These are my r2SCAN results from the unnamed code for 12 point defects in crystals that contain antimony, listing the outward shift of the neighbours, maximum shift of a host atom and density of states near the Fermi level of each.

| crystal | crystal structure | defect | mean outward shift of neighbours (Å) | max. shift of a host atom (Å) | DOS within 0.4 eV of the Fermi level (states/eV per atom) |
|---|---|---|---|---|---|
| NiSb2 | Pnnm | Ni vacancy, cell of 23 atoms | 0.0 | 0.06 | 0.425 |
| Cu2Sb | P4/nmm | Cu vacancy (12-fold site), cell of 23 atoms | 0.0 | 0.11 | 0.319 |
| NiSb | NiAs type | Sb vacancy, cell of 47 atoms | 0.1 | 0.11 | 0.535 |
| Y8SbAs3Te4 | R-3m | Sb-on-As antisite, cell of 32 atoms | 0.1 | 0.12 | 0.365 |
| SrPtSb | P-6m2 | Sb vacancy, +0.75% biaxial strain in the (0001) plane, cell of 23 atoms | 0.2 | 0.18 | 0.490 |
| Mg6GaSb | Pmm2 | Sb vacancy, cell of 31 atoms | −0.1 | 0.19 | 0.396 |
| ThSbSe | P4/nmm | Sb vacancy, cell of 23 atoms | −0.1 | 0.20 | 0.496 |
| ThSbTe | P4/nmm | Sb vacancy, cell of 23 atoms | −0.1 | 0.22 | 0.451 |
| Mg6CuSb | Amm2 | Cu-on-Sb antisite, cell of 32 atoms | −0.2 | 0.40 | 0.339 |
| AlBSb2 | R3m | Al vacancy, cell of 27 atoms | −0.3 | 0.41 | 0.182 |
| ZnSnSbAs | R3m | Sb vacancy, cell of 27 atoms | −0.2 | 0.45 | 0.202 |
| SnSb2Te2S2 | R-3m | Te vacancy, cell of 27 atoms | −0.1 | 0.71 | 0.358 |

Crystals with a larger outward shift of the neighbours mostly have a smaller maximum shift of a host atom, though not in every case. I'd point to the Sb vacancy in SrPtSb and the Ni vacancy in NiSb2 as one exception. The outward shift of the neighbours is 0.2 Å for the Sb vacancy in SrPtSb and 0.0 Å for the Ni vacancy in NiSb2, while the maximum shift of a host atom is 0.18 Å for the Sb vacancy in SrPtSb and 0.06 Å for the Ni vacancy in NiSb2, so the maximum shift of a host atom of the Sb vacancy in SrPtSb is larger despite its larger outward shift of the neighbours. I get the largest maximum shift of a host atom for the Te vacancy in SnSb2Te2S2, 0.71 Å, and the smallest maximum shift of a host atom for the Ni vacancy in NiSb2, 0.06 Å.